## Computed minimum optical phonon frequency, volume per atom and maximum zone-centre phonon frequency without LO shift of crystals that contain gallium

The table lists the minimum optical phonon frequency, volume per atom and maximum zone-centre phonon frequency without LO shift of 13 crystals that contain gallium, which we calculate with PBE+D4 in CP2K.

| crystal | structure | min. optical phonon at Γ (cm⁻¹) | volume per atom (Å³) | max. phonon at Γ, no LO shift (cm⁻¹) |
|---|---|---|---|---|
| GaInTe2 | R3m | 36.2 | 32.407 | 247.71 |
| Ga4BiSb3 | P-4m2 | -88.9 | 29.817 | 250.92 |
| GaTe | P-6m2 | -50.8 | 29.682 | 327.72 |
| GaInTeSe | R3m | 27.3 | 29.510 | 258.89 |
| GaInSe2 | R3m | 40.2 | 26.843 | 268.06 |
| AlGaSbAs | R3m | 58.2 | 26.064 | 362.82 |
| AlGa2As3 | P3m1 | -48.2 | 22.959 | 371.90 |
| GaIn2As2N | I-4m2 | -57.7 | 22.065 | 407.85 |
| LuGaO3 | Cm | 66.4 | 16.014 | 734.54 |
| GaBP2 | R3m | 183.1 | 15.605 | 733.29 |
| GaBAsN | P3m1 | 141.3 | 12.803 | 870.13 |
| GaBPN | P3m1 | 179.4 | 11.765 | 879.04 |
| GaAlN2 | P-4m2 | 253.8 | 10.945 | 695.89 |

Among the crystals, GaInTe2 reaches the largest volume per atom with 32.407 Å³, while GaAlN2 shows the smallest volume per atom with 10.945 Å³. In most cases a higher maximum zone-centre phonon frequency without LO shift comes with a smaller volume per atom. A comparison of LuGaO3 and GaAlN2 runs against this tendency. LuGaO3 has the higher maximum zone-centre phonon frequency without LO shift of the two (734.54 cm⁻¹ against 695.89 cm⁻¹), while its volume per atom (16.014 Å³) is larger than that of GaAlN2 (10.945 Å³). We list imaginary phonon frequencies as negative numbers. Any negative entry therefore means that the structure is unstable in the given form.